For 10 crystals of space group R-3m we have calculated the band gaps with RPBE, using Quantum ESPRESSO, and the results are collected in the following table. The crystal structures had been relaxed beforehand with another method, PBE. Unlike the other columns, the mean atomic mass is not calculated but follows from the formula alone.

```
crystal    mean atomic mass (u)  band gap (eV)
MnCdSe2                   81.32            0.0
Hf2Ti3N5                  57.06            0.0
Hf3NbN4                   85.55            0.0
GeSb2Te4                 118.08            0.0
HfNb3N4                   64.15            0.0
Pb8TeSeS6                128.53            0.6
ScAlN2                    24.99            0.9
ScGaN2                    35.67            1.5
ScInN2                    46.95            1.9
ZrSiO4                    30.55            4.0
```

Crystals with a larger band gap tend to have a lower mean atomic mass, though the rule is not without exceptions. One departure from the rule is found in Pb8TeSeS6, whose band gap of 0.6 eV is larger than the 0.0 eV of MnCdSe2, while its mean atomic mass of 128.53 u is higher than the 81.32 u of MnCdSe2. It is useful to split the table. The 3 crystals that contain hafnium average 0.0 eV in band gap, while the others average 1.3 eV.